Density of states near the Fermi level and net spin moment per atom across single layers

The table lists density of states near the Fermi level and net spin moment per atom for 13 single layers, calculated with r2SCAN in VASP. All structures were relaxed with PBEsol before these calculations.

| crystal | DOS within 0.2 eV of the Fermi level (states/eV per atom) | net moment per atom (μB) |
|---|---|---|
| VSn2S6 | 0.10 | 0.1 |
| TaCrS4 | 0.21 | 0.5 |
| VW2Se2S4 | 0.21 | 0.1 |
| VPtTe2Se2 | 0.28 | 0.2 |
| HfTiMoS6 | 0.29 | 0.2 |
| VMoTeS3 | 0.33 | 0.1 |
| V3Se4S2 | 0.36 | 0.3 |
| CrTe2 | 0.39 | 0.8 |
| Cd2FeO6 | 0.40 | 0.0 |
| MnFeP2S6 | 0.42 | 0.9 |
| MnFeP2Se6 | 0.48 | 0.9 |
| MnFeP2O6 | 0.48 | 0.9 |
| Mn2FeO6 | 0.59 | 1.1 |

Crystals with a larger net spin moment per atom mostly have a higher density of states near the Fermi level as well. TaCrS4 and Cd2FeO6 break the pattern. Net spin moment per atom: 0.5 μB for TaCrS4, 0.0 μB for Cd2FeO6. Density of states near the Fermi level: 0.21 states/eV per atom for TaCrS4, 0.40 states/eV per atom for Cd2FeO6, so the density of states near the Fermi level of TaCrS4 is lower.